Crystals with the spinel structure compared by band gaps

Below are band gaps of 17 crystals with the spinel structure. None of the values is measured. They were computed in VASP with r2SCAN. The structures were relaxed beforehand with PBE. The mean atomic mass is not a calculated result. It follows from the formula.

<table>
<tr><th>crystal</th><th>mean atomic mass (u)</th><th>band gap (eV)</th></tr>
<tr><td>Li2WO4</td><td>37.39</td><td>5.14</td></tr>
<tr><td>Ga2CdO4</td><td>45.12</td><td>2.09</td></tr>
<tr><td>LiNi2S4</td><td>36.08</td><td>0.00</td></tr>
<tr><td>Na2WO4</td><td>41.97</td><td>5.49</td></tr>
<tr><td>CaRh2O4</td><td>44.27</td><td>1.54</td></tr>
<tr><td>Co2CuS4</td><td>44.24</td><td>0.00</td></tr>
<tr><td>ZnRh2O4</td><td>47.89</td><td>1.27</td></tr>
<tr><td>CuRh2S4</td><td>56.80</td><td>0.00</td></tr>
<tr><td>Co2CuTe4</td><td>98.83</td><td>0.00</td></tr>
<tr><td>CoRh2O4</td><td>46.96</td><td>1.09</td></tr>
<tr><td>MnFe2O4</td><td>32.95</td><td>0.00</td></tr>
<tr><td>LiTi2O4</td><td>23.81</td><td>0.00</td></tr>
<tr><td>K2WO4</td><td>46.58</td><td>5.38</td></tr>
<tr><td>MgCr2O4</td><td>27.47</td><td>2.22</td></tr>
<tr><td>ZnAl2O4</td><td>26.19</td><td>4.51</td></tr>
<tr><td>AlCo2O4</td><td>29.83</td><td>0.00</td></tr>
<tr><td>MgRh2O4</td><td>42.02</td><td>1.50</td></tr>
</table>

There is no clear pattern between the mean atomic mass and the band gap in this data. One element steps down its group in the series Li2WO4 5.14 eV, Na2WO4 5.49 eV, K2WO4 5.38 eV. The band gap follows no single direction.